### Distance to the site's neighbours and change in volume per atom for a set of point defects in crystals that contain zirconium

The table lists the distance to the site's neighbours and change in volume per atom of 14 point defects in crystals that contain zirconium, calculated with PET-OMat-S+D3(BJ) in UPET.

| crystal | crystal structure | defect | mean distance to neighbours (Å) | change in volume (%) |
|---|---|---|---|---|
| ZrTiO4 | I-4m2 | In-doped, cell of 30 atoms | 2.149 | 3.053 |
| BaZrO3 | I4/mcm | 16.7% N | 2.182 | 1.950 |
| ZrHf3O8 | Pmm2 | In-doped, cell of 24 atoms | 2.128 | 1.891 |
| Zr2HfS6 | C2/m | 25% Sb | 2.596 | 1.671 |
| ZrSe2 | CdI2 type | Sn-doped, cell of 27 atoms | 2.740 | 0.917 |
| ZrS2 | CdI2 type | Se-doped, cell of 27 atoms | 2.683 | 0.759 |
| Li4ZrTiO6 | C2 | 8.33% Mg | 2.099 | 0.627 |
| ZrPtS4 | P3m1 | Bi-doped, cell of 24 atoms | 2.698 | 0.596 |
| ZrHfSe2S2 | P3m1 | 11.1% In, +2.4% biaxial strain in the (0001) plane | 2.717 | 0.260 |
| ZrHf4S10 | C2/m | 5% As | 2.668 | 0.240 |
| ZrTiPb2O6 | P4mm | In-doped, cell of 30 atoms | 2.333 | −0.138 |
| ZrHf2Se3S3 | P3m1 | As-doped, cell of 36 atoms | 2.688 | −0.230 |
| ZrHfO4 | C2/m | 16.7% Sb | 2.042 | −0.335 |
| ZrHfS4 | P-3m1 | Cl-doped, cell of 24 atoms | 2.664 | −0.644 |

In this table, the distance to the site's neighbours and the change in volume per atom show no clear relation. Sn-doped ZrSe2 shows the largest distance to the site's neighbours, 2.740 Å. At the other end, ZrHfO4 with 16.7% Sb has the smallest distance to the site's neighbours, 2.042 Å.